### Calculated minimum direct gap, Poisson's ratio and elastic constant C44 for crystals that contain yttrium

The following table gives the minimum direct gap, Poisson's ratio and elastic constant C44 for 8 crystals that contain yttrium. The values are results of HSE06 calculations run in the unnamed code.

| crystal | structure | minimum direct gap (eV) | Poisson's ratio | C44 (GPa) |
|---|---|---|---|---|
| YAlCO | P6_3mc | 3.13 | 0.2274 | 116.03 |
| YGaCO | P6_3mc | 3.52 | 0.2387 | 96.17 |
| YInCO | P6_3mc | 1.99 | 0.2640 | 61.89 |
| YScCO | P6_3mc | 2.16 | 0.2861 | 66.98 |
| Y2O3 | P-3m1 | 6.08 | 0.3520 | 86.69 |
| YCuO2 | R-3m | 4.03 | 0.3587 | 16.28 |
| Y2S3 | P-3m1 | 3.04 | 0.3969 | 41.83 |
| Y2Se3 | P-3m1 | 2.30 | 0.3984 | 36.33 |

Of all crystals listed, Y2Se3 shows the highest Poisson's ratio (0.3984). At the other end of the range stands YAlCO, with 0.2274. The data suggest an inverse link between Poisson's ratio and elastic constant C44, in the sense that a lower elastic constant C44 is mostly found together with a higher Poisson's ratio. A counterexample is provided by Y2O3 and YInCO. The former has the higher Poisson's ratio, 0.3520 as opposed to 0.2640, but the higher elastic constant C44, 86.69 GPa as opposed to 61.89 GPa.